For 8 crystals that contain zinc, PW91 calculations in SIESTA yield the volume per atom, Fermi velocity and maximum zone-centre phonon frequency without LO shift shown in the table.

```
crystal           volume per atom (Å³)  mean Fermi velocity (×10⁵ m/s)  max. phonon at Γ, no LO shift (cm⁻¹)
ZnPd (P4/mmm)                     14.3                            11.2                                 177.0
LaZnPt2 (P4/mmm)                  19.7                             6.3                                 178.3
ZnCdPt2 (P4/mmm)                  16.1                            10.7                                 196.2
LuZnAlPd (F-43m)                  17.4                             6.3                                 217.4
Zn2CoAg (P4/mmm)                  13.8                             4.7                                 223.8
ZnCdAsCl (P-6m2)                  25.8                             4.0                                 226.1
ScZnAlPd (F-43m)                  16.3                             5.4                                 260.0
ZnNiS2 (C2/m)                     16.7                             2.5                                 352.3
```

A higher Fermi velocity usually goes with a lower maximum zone-centre phonon frequency without LO shift in this set. ZnCdPt2 and LaZnPt2 go the other way. ZnCdPt2 has the higher Fermi velocity, 10.7 ×10⁵ m/s against 6.3 ×10⁵ m/s, and still its maximum zone-centre phonon frequency without LO shift is higher, 196.2 cm⁻¹ against 178.3 cm⁻¹. The Fermi velocity ranges from 2.5 ×10⁵ m/s for ZnNiS2 up to 11.2 ×10⁵ m/s for ZnPd.

These calculations do not establish that every crystal here can be made. Some exist only on paper.